For 6 sheets that contain molybdenum we list here the ionisation energy and band gap, which were obtained from calculations with LAK, carried out in VASP 6.6.1. The crystal structures used here had been relaxed beforehand with PBE+D3(BJ).

| crystal | form | ionisation energy (eV) | band gap (eV) |
|---|---|---|---|
| WMoSe4 | 2 layers | 5.174 | 1.361 |
| MoSe2 | 2 layers | 5.229 | 1.303 |
| WMoS4 | 3 layers | 5.424 | 1.164 |
| Mo2Se3S | 2 layers | 5.594 | 1.373 |
| Mo2SeS3 | 2 layers | 5.875 | 1.424 |
| MoS2 | turned 180°, S over S | 5.893 | 1.679 |

A tendency can be seen between the two properties, in that a higher ionisation energy usually comes with a larger band gap. The tendency does not hold everywhere. Compared with WMoSe4, WMoS4 has the higher ionisation energy (5.424 eV against 5.174 eV) but a band gap that is smaller, 1.164 eV against 1.361 eV. Of the crystals listed, MoS2 has the highest ionisation energy, 5.893 eV, and WMoSe4 the lowest, at 5.174 eV.